Films with (10-10) faces compared by mean nearest-neighbour distance, density of states near the Fermi level and work function

For 9 films with (10-10) faces we tabulate the mean nearest-neighbour distance, density of states near the Fermi level and work function. These are computed results, obtained with PBE using Quantum ESPRESSO.

```
crystal,crystal structure,film,mean nearest-neighbour distance (Å),DOS within 0.2 eV of the Fermi level (states/eV per atom),work function (eV)
NaHg2(10-10),P6/mmm,17.9 Å,3.14,0.385,3.818
Na3In2Hg4(10-10),–,"14 Å, In at the surface",3.10,0.474,3.833
NiBi(10-10),NiAs type,10.9 Å,2.64,0.736,4.120
Al2Cu(10-10),CdI2 type,7.5 Å,2.50,0.341,4.133
TiAl(10-10),P-3m1,5.1 Å,2.71,1.270,4.173
RhBi(10-10),NiAs type,14.5 Å,2.75,0.654,4.252
Ti3GeO2(10-10),–,"10 Å, Ge at the surface",2.12,0.518,4.410
NiRu(10-10),R-3m,3.8 Å,2.47,2.139,4.710
Ru(10-10),hcp,14.1 Å,2.64,1.287,4.793
```

- There is a tendency, rather than a strict rule, for a higher density of states near the Fermi level to accompany a larger work function.
- The trend does not hold for Na3In2Hg4(10-10) and Al2Cu(10-10). Although the density of states near the Fermi level of Na3In2Hg4(10-10) is higher (0.474 states/eV per atom against 0.341 states/eV per atom), its work function of 3.833 eV is smaller than the 4.133 eV of Al2Cu(10-10).
- Another counter-example is given by NiBi(10-10) and Ti3GeO2(10-10). Although NiBi(10-10) has a higher density of states near the Fermi level (0.736 states/eV per atom, against 0.518 states/eV per atom for Ti3GeO2(10-10)), its work function of 4.120 eV is smaller than the 4.410 eV found for Ti3GeO2(10-10).
- For the density of states near the Fermi level, the extremes are NiRu(10-10) (2.139 states/eV per atom) and Al2Cu(10-10) (0.341 states/eV per atom), the former being the highest and the latter the lowest.